The values of defect formation energy, outward shift of the neighbours and maximum shift of a host atom below were calculated, not measured. They cover 7 aluminium vacancies in crystals that contain aluminium and were obtained with PET-MAD-S 1.6 in UPET 0.3.1.

| crystal | crystal structure | defect | defect formation energy (eV) | mean outward shift of neighbours (Å) | max. shift of a host atom (Å) |
|---|---|---|---|---|---|
| AlCu3Ag3Sn | Pm | Al vacancy, cell of 31 atoms | 1.609 | 0.00 | 0.11 |
| TaNbAl6 | C2/m | Al vacancy (next to 8 Al, 3 Nb and 1 Ta), cell of 23 atoms | 2.267 | -0.03 | 0.09 |
| Al | P6_3/mmc | Al vacancy (site 2 of 2), cell of 35 atoms | 0.731 | -0.03 | 0.05 |
| Al5W | P6_322 | Al vacancy (site 2 of 3), cell of 35 atoms | 1.613 | -0.04 | 0.09 |
| Ti5AlSb2 | I4/mcm | Al vacancy, cell of 31 atoms | 3.108 | -0.04 | 0.05 |
| Al4Ag3 | I4/mmm | Al vacancy (next to 4 Ag and 8 Al), cell of 34 atoms | 0.713 | -0.04 | 0.06 |
| Al2InSb3 | I-4m2 | Al vacancy, cell of 29 atoms | 2.780 | -0.26 | 0.29 |

Knowing the defect formation energy of a crystal here says little about its maximum shift of a host atom. We consider neutral defects only. Each energy assumes that atoms are exchanged with the pure elements.